# Crystals that contain lithium: minimum direct gaps

For 11 crystals that contain lithium, the table lists minimum direct gaps as calculated at the r2SCAN+D3(BJ) level in GPAW 26.7.0. I took the structures from an earlier relaxation at the PBEsol level. I did not calculate the mean atomic mass. It follows from the chemical formula.

```
crystal    structure  mean atomic mass (u)  minimum direct gap (eV)
NaLiTe2     P6_3/mmc                  71.3                    0.427
Ba2LiBrO6      Fm-3m                  45.7                    1.113
SrLiGaP2       I-4m2                  45.2                    1.194
LiCu3O2         R-3m                  38.3                    1.500
Li3N          P6/mmm                   8.7                    1.695
Li4TeO5          P-1                  23.5                    3.712
LiIO3           P6_3                  36.4                    3.897
Li2HClO         Pnma                  13.3                    5.849
Li2SO4          Cmcm                  15.7                    7.379
SrLiAlF6        P312                  26.2                    8.412
CaLiAlF6        P312                  20.9                    8.886
```

CaLiAlF6 has the largest minimum direct gap in the table, at 8.886 eV, and NaLiTe2 the smallest, at 0.427 eV. As a rule, a larger minimum direct gap goes with a lower mean atomic mass here, with some exceptions. SrLiAlF6 and Li3N go against this: SrLiAlF6 has the larger minimum direct gap of the two (8.412 eV against 1.695 eV), yet its mean atomic mass is higher (26.2 u against 8.7 u).